Computed values of minimum direct gap, effective electron mass and effective hole mass for crystals of three elements

The minimum direct gap, effective electron mass and effective hole mass of 7 crystals of three elements were obtained from LDA calculations run in GPAW, and the results are tabulated here. The calculations used structures previously relaxed with r2SCAN+D3(BJ).

| crystal | minimum direct gap (eV) | electron mass (mₑ) | hole mass (mₑ) |
|---|---|---|---|
| WSeS (P-6m2) | 0.885 | 0.4 | 0.7 |
| Ga4TeSe3 (P2/m) | 0.523 | 0.1 | 0.2 |
| SrSnBr4 (P4/nmm) | 2.676 | 0.5 | 1.0 |
| ZrSeS (C2/m) | 0.607 | 0.6 | 0.4 |
| SrCaBr4 (P4/nmm) | 3.268 | 0.3 | 1.3 |
| CaPbF4 (P4/nmm) | 4.090 | 0.6 | 2.3 |
| GaIn3S4 (Pm) | 0.678 | 0.1 | 0.3 |

The effective hole mass tended to follow the minimum direct gap. Crystals whose minimum direct gap was larger generally showed a larger effective hole mass. One counterexample was GaIn3S4, whose minimum direct gap of 0.678 eV was larger than that of ZrSeS, at 0.607 eV. Its effective hole mass, 0.3 mₑ, was nevertheless smaller than the 0.4 mₑ found for ZrSeS.